**Crystals that contain ruthenium: Poisson's ratio, Debye temperature and volume per atom**

Calculations with MACE-MPA-0 in MACE provided the Poisson's ratio, Debye temperature and volume per atom for the 18 crystals that contain ruthenium in the following table.

| crystal | structure | Poisson's ratio | elastic Debye temperature (K) | volume per atom (Å³) |
|---|---|---|---|---|
| Al6Co2RhRu3 | P2/m | 0.2388 | 567 | 13.00 |
| ScPdRu | Imma | 0.3623 | 302 | 17.14 |
| Ni2Pd2PtRuSi3 | Amm2 | 0.3374 | 365 | 13.16 |
| Ti3Ta2Ru5 | P2/m | 0.3707 | 325 | 15.03 |
| NiPtRu2 | Pmmm | 0.3027 | 414 | 13.69 |
| NiCuRu2 | P3m1 | 0.2922 | 440 | 12.83 |
| IrRuSi2 | Pmn2_1 | 0.2750 | 470 | 14.00 |
| Al3Ru4Mo | I4/mmm | 0.2820 | 531 | 14.00 |
| CoNi2Ru2Si10 | R3m | 0.4259 | 308 | 14.03 |
| Ta3GaRu2 | P4/mmm | 0.3403 | 301 | 16.38 |
| TaVRuW | F-43m | 0.3526 | 351 | 15.37 |
| Ta3Ru2W | P4/mmm | 0.3538 | 300 | 16.41 |
| Sc2AlRuO6 | R-3 | 0.3197 | 556 | 10.73 |
| Ba2TaRuO6 | Fm-3m | 0.3137 | 412 | 13.83 |
| Ag3Ru3Mo2 | Amm2 | 0.3593 | 280 | 15.68 |
| Ti2CuRu | P4/mmm | 0.3291 | 373 | 14.44 |
| Zr2AlRu3 | P-3m1 | 0.2831 | 445 | 16.22 |
| RuAsP | Pmn2_1 | 0.2431 | 518 | 15.81 |

The Debye temperature ranges from 280 K for Ag3Ru3Mo2 to 567 K for Al6Co2RhRu3. Across the table, Poisson's ratio and Debye temperature tend to move in opposite directions: where the Poisson's ratio is higher, the Debye temperature is mostly lower. This does not hold for Sc2AlRuO6 and Zr2AlRu3. The Poisson's ratio of Sc2AlRuO6 is higher (0.3197 against 0.2831), while its Debye temperature is higher (556 K against 445 K). For Sc2AlRuO6 and Ba2TaRuO6, the Poisson's ratio is nearly identical (0.3197, 0.3137), while the Debye temperature is 556 K and 412 K respectively. Averaged over the 4 crystals that contain aluminium, the Debye temperature is 525 K, compared with 368 K for the rest.